Minimum direct gap and mean nearest-neighbour distance for a set of crystals of the CsCl type

Calculations with r2SCAN, carried out in VASP 6.6.1, give the minimum direct gap and mean nearest-neighbour distance of the 8 crystals of the CsCl type listed below.

```
crystal  minimum direct gap (eV)  mean nearest-neighbour distance (Å)
MgO                        4.591                               2.2662
SrO                        3.305                               2.6938
CaSe                       1.249                               3.1510
CsH                        3.151                               3.3075
BaSe                       1.839                               3.4451
TlI                        2.481                               3.6755
KI                         4.405                               3.7175
CsI                        4.579                               3.9956
```

At one end of the range lies CsI, with a mean nearest-neighbour distance of 3.9956 Å. At the other lies MgO, with 2.2662 Å. Comparing minimum direct gap with mean nearest-neighbour distance across the table reveals no clear pattern. MgO and CsI have nearly the same minimum direct gap, 4.591 eV and 4.579 eV, but clearly different mean nearest-neighbour distance, 2.2662 Å and 3.9956 Å.